## Mean nearest-neighbour distance and formation energy of crystals of three elements

This table holds mean nearest-neighbour distance and formation energy for 7 crystals of three elements, all calculated in VASP at the r2SCAN level.

| crystal | mean nearest-neighbour distance (Å) | formation energy (eV/atom) |
|---|---|---|
| KNaSe (half-Heusler) | 3.1615 | −1.2254 |
| BaPtSi (P2_13) | 2.6333 | −1.0831 |
| NaInSe2 (R-3m) | 2.8343 | −1.0116 |
| Pb4TeSe3 (Cmmm) | 3.1022 | −0.6262 |
| HfNi4As2 (P4_2/mnm) | 2.3910 | −0.5234 |
| Ni3Ag3Sn2 (Pm) | 2.6052 | 0.0704 |
| Si10GePb (Cm) | 2.3769 | 0.1254 |

Formation energy and mean nearest-neighbour distance tend to move in opposite directions: where formation energy is higher, mean nearest-neighbour distance is usually smaller. Pb4TeSe3 and BaPtSi break the pattern. Formation energy: −0.6262 eV/atom for Pb4TeSe3, −1.0831 eV/atom for BaPtSi. Mean nearest-neighbour distance: 3.1022 Å for Pb4TeSe3, 2.6333 Å for BaPtSi, so the mean nearest-neighbour distance of Pb4TeSe3 is larger. Si10GePb has the highest formation energy, 0.1254 eV/atom. KNaSe has the lowest, −1.2254 eV/atom.